Results for crystals that contain lithium: minimum direct gaps

Values of minimum direct gaps were calculated for 11 crystals that contain lithium using PBEsol in GPAW with local orbitals and are tabulated here. All structures had previously been relaxed with PBE. The mean atomic mass is not a calculated result but follows directly from the formula.

| crystal | minimum direct gap (eV) | mean atomic mass (u) |
|---|---|---|
| Li3PO4 (Pmn2_1) | 5.85 | 14 |
| Li3VO4 (Pmn2_1) | 3.89 | 17 |
| LiAlAs2O7 (C2) | 3.03 | 27 |
| LiScAs2O7 (C2) | 3.49 | 29 |
| LiGaAs2O7 (C2) | 2.52 | 31 |
| NaLiNb2O6 (Cmmm) | 1.83 | 31 |
| NaLiNbPS6 (R3) | 1.06 | 35 |
| NaLiNbVS6 (R3) | 0.72 | 37 |
| LiNbS2 (P6_3/mmc) | 1.61 | 41 |
| NaLiNbSbS6 (R3) | 0.49 | 44 |
| NaLiTa2O6 (Cmmm) | 2.52 | 49 |

As a rule, the minimum direct gap falls as the mean atomic mass rises, although individual crystals deviate. NaLiTa2O6 is an exception to this: its mean atomic mass is higher than that of NaLiNbPS6 (49 u against 35 u), yet its minimum direct gap is larger (2.52 eV against 1.06 eV).

At 5.85 eV, the minimum direct gap of Li3PO4 is the largest in the set. The minimum direct gap of NaLiNbSbS6, 0.49 eV, is the smallest. Of the crystals listed, 5 contain niobium. Their mean minimum direct gap is 1.14 eV, while the others average 3.55 eV.